# Summary of Fermi velocity and density of states near the Fermi level across crystals of two elements

Entries: 8 crystals of two elements. Columns: Fermi velocity and density of states near the Fermi level, as calculated with PW91 in SIESTA. The crystal structures had been relaxed with PBE before these calculations. Mean atomic mass comes from the formula alone, not from the calculations.

| crystal | mean atomic mass (u) | mean Fermi velocity (×10⁵ m/s) | DOS within 0.2 eV of the Fermi level (states/eV per atom) |
|---|---|---|---|
| InTe (rock salt) | 121 | 9.37 | 0.5 |
| TaW2 (Fmmm) | 183 | 7.59 | 0.4 |
| NbIr3 (Cu3Au type) | 167 | 6.04 | 0.4 |
| HfNb (R-3m) | 136 | 4.79 | 1.5 |
| TaMn (Cmmm) | 118 | 4.23 | 1.0 |
| AlNi (R-3m) | 43 | 4.10 | 0.7 |
| HfCo (CsCl type) | 119 | 3.71 | 0.9 |
| NiRu (R-3m) | 80 | 3.45 | 1.4 |

As a rule, though not without exceptions, a crystal with a higher mean atomic mass also has a higher Fermi velocity. NbIr3 and InTe run against this: NbIr3 has the higher mean atomic mass (167 u against 121 u), yet its Fermi velocity is lower, 6.04 ×10⁵ m/s against 9.37 ×10⁵ m/s. InTe has the highest Fermi velocity (9.37 ×10⁵ m/s), NiRu the lowest (3.45 ×10⁵ m/s). With almost equal mean atomic mass, 121 u for InTe and 119 u for HfCo, the two still differ clearly in Fermi velocity, at 9.37 ×10⁵ m/s and 3.71 ×10⁵ m/s.